**Calculated maximum shift of a host atom, defect formation energy and outward shift of the neighbours of arsenic vacancies**

Calculated values of maximum shift of a host atom, defect formation energy and outward shift of the neighbours for 12 arsenic vacancies follow. Method: PBE. Program: VASP.

| crystal | crystal structure | defect | max. shift of a host atom (Å) | defect formation energy (eV) | mean outward shift of neighbours (Å) |
|---|---|---|---|---|---|
| Ga3InSb2As2 | Pm | As vacancy (next to 3 Ga and 1 In), cell of 31 atoms | 1.357 | 1.69 | -0.19 |
| AlGa3As2N2 | P3m1 | As vacancy (next to 3 Al and 1 Ga), cell of 31 atoms | 0.343 | 1.68 | -0.27 |
| Ga3As2P | P3m1 | As vacancy (site 1 of 2), cell of 23 atoms | 0.568 | 2.88 | -0.16 |
| Al2SbAs | R3m | As vacancy, cell of 27 atoms | 0.965 | 3.70 | -0.16 |
| GaIn2As3 | P3m1 | As vacancy (next to 3 Ga and 1 In), cell of 23 atoms | 0.773 | 2.43 | -0.06 |
| In2BAs3 | P3m1 | As vacancy (next to 1 B), +3% biaxial strain in the (0001) plane, cell of 23 atoms | 0.522 | 1.89 | 0.52 |
| CaMg2As2 | P-3m1 | As vacancy, cell of 29 atoms | 0.186 | 3.64 | -0.03 |
| Al3SbAs2 | P3m1 | As vacancy (site 1 of 4), cell of 35 atoms | 0.497 | 3.99 | -0.23 |
| GaAl3As4 | Pm | As vacancy (site 7 of 8), cell of 31 atoms | 0.462 | 3.77 | -0.16 |
| Na2Re2AsP | P4mm | As vacancy, +3% biaxial strain in the (001) plane, cell of 23 atoms | 0.511 | 3.08 | -0.28 |
| Ni2SbAs | P-6m2 | As vacancy, cell of 31 atoms | 0.238 | 1.48 | 0.20 |
| Al7As3P4 | R3m | As vacancy (site 2 of 3), cell of 41 atoms | 0.386 | 3.75 | -0.29 |

No clear link between defect formation energy and maximum shift of a host atom appears here.

Each defect is neutral, and its energy is for exchange of atoms with the pure elements.